**Computed mean nearest-neighbour distance and minimum direct gap of crystals that contain indium**

The mean nearest-neighbour distance and minimum direct gap shown in the table for 20 crystals that contain indium are not measured but computed, using PBE as implemented in Quantum ESPRESSO. The mean atomic mass requires no calculation of the crystal at all, since it follows from the formula.

| crystal | mean nearest-neighbour distance (Å) | minimum direct gap (eV) | mean atomic mass (u) |
|---|---|---|---|
| Al4GaInSb6 (P3m1) | 2.6995 | 0.2 | 85 |
| AlIn4As2P3 (R3m) | 2.5376 | 0.2 | 73 |
| Al3InSb2As2 (Amm2) | 2.5868 | 0.2 | 74 |
| InS (I4/mcm) | 2.7189 | 0.3 | 73 |
| Ga2InN3 (P3m1) | 1.9925 | 0.4 | 49 |
| GaIn3P4 (Cm) | 2.4835 | 0.5 | 67 |
| VInO4 (Cmmm) | 1.9220 | 0.6 | 38 |
| AlGa3In2N6 (Pm) | 1.9783 | 0.6 | 46 |
| In2CdTe4 (I-4) | 2.8513 | 0.8 | 122 |
| AlIn3P4 (R3m) | 2.4970 | 0.9 | 62 |
| K2InAgCl6 (Fm-3m) | 2.7968 | 0.9 | 51 |
| ScGaInN3 (I4mm) | 2.1343 | 1.0 | 45 |
| ScAlInN3 (I4mm) | 2.0889 | 1.0 | 38 |
| YAlInN3 (Imm2) | 2.1916 | 1.2 | 45 |
| Sc2In3N5 (R-3m) | 2.2987 | 1.4 | 50 |
| Al4GaInN6 (Cm) | 1.9248 | 2.4 | 31 |
| GaIn2BiO6 (R3) | 2.1033 | 2.4 | 60 |
| InF3 (R-3c) | 2.0964 | 4.0 | 43 |
| Cs2InTlF6 (Fm-3m) | 2.4290 | 4.6 | 70 |
| Cs2RbInF6 (Fm-3m) | 2.4323 | 5.4 | 58 |

In2CdTe4 stands out with a mean nearest-neighbour distance of 2.8513 Å, the largest in the table, while the mean nearest-neighbour distance of VInO4, at 1.9220 Å, is the smallest. Crystals with a higher mean atomic mass tend to have a larger mean nearest-neighbour distance as well, although this is a tendency rather than a strict rule. Compare Cs2InTlF6 with K2InAgCl6: Cs2InTlF6 has the higher mean atomic mass, 70 u against 51 u, while its mean nearest-neighbour distance of 2.4290 Å is smaller than the 2.7968 Å of K2InAgCl6.